## On the Fermi velocity and density of states near the Fermi level of elemental crystals

The table below lists the Fermi velocity and density of states near the Fermi level of 7 elemental crystals, as calculated with PBE in ABINIT. The crystal structures had been relaxed with LDA before these calculations were made.

<table>
<tr><th>crystal</th><th>structure</th><th>mean Fermi velocity (×10⁵ m/s)</th><th>DOS within 0.2 eV of the Fermi level (states/eV per atom)</th></tr>
<tr><td>Ni</td><td>fcc</td><td>2.90</td><td>1.61</td></tr>
<tr><td>Mo</td><td>P6/mmm</td><td>4.29</td><td>1.28</td></tr>
<tr><td>Mo</td><td>hcp</td><td>5.20</td><td>1.31</td></tr>
<tr><td>Mo</td><td>fcc</td><td>5.67</td><td>1.20</td></tr>
<tr><td>Mo</td><td>bcc</td><td>8.18</td><td>0.61</td></tr>
<tr><td>Au</td><td>fcc</td><td>13.45</td><td>0.28</td></tr>
<tr><td>Ag</td><td>fcc</td><td>14.42</td><td>0.26</td></tr>
</table>

A lower Fermi velocity was usually found in the crystals whose density of states near the Fermi level was higher. One exception was Mo (hcp), whose density of states near the Fermi level of 1.31 states/eV per atom was higher than the 1.28 states/eV per atom of Mo (P6/mmm), while its Fermi velocity, 5.20 ×10⁵ m/s, was higher than that of Mo (P6/mmm), 4.29 ×10⁵ m/s. The density of states near the Fermi level ranged from 0.26 states/eV per atom for Ag to 1.61 states/eV per atom for Ni.